# Young's modulus and transverse speed of sound across crystals that contain niobium

For 6 crystals that contain niobium, the Young's modulus and transverse speed of sound were computed at the PBEsol level with the unnamed code. The table gives the results.

```
crystal   structure  Young's modulus (GPa)  transverse speed of sound (km/s)
Nb6CoRh        Pm-3                    238                               3.1
NbV3C4        Pm-3m                    544                               5.9
NbWSi3Ge       P4mm                    378                               4.4
NbRu4Mo        C2/m                    215                               2.6
Hf3NbN4        Cmmm                    428                               3.7
TaNbMo2        Cmm2                    227                               2.7
```

The Young's modulus and the transverse speed of sound tend to move together. Where the Young's modulus is higher, the transverse speed of sound is mostly higher too. Hf3NbN4 and NbWSi3Ge go against this tendency. Hf3NbN4 has the higher Young's modulus (428 GPa against 378 GPa), yet its transverse speed of sound, 3.7 km/s, is lower than that of NbWSi3Ge, 4.4 km/s.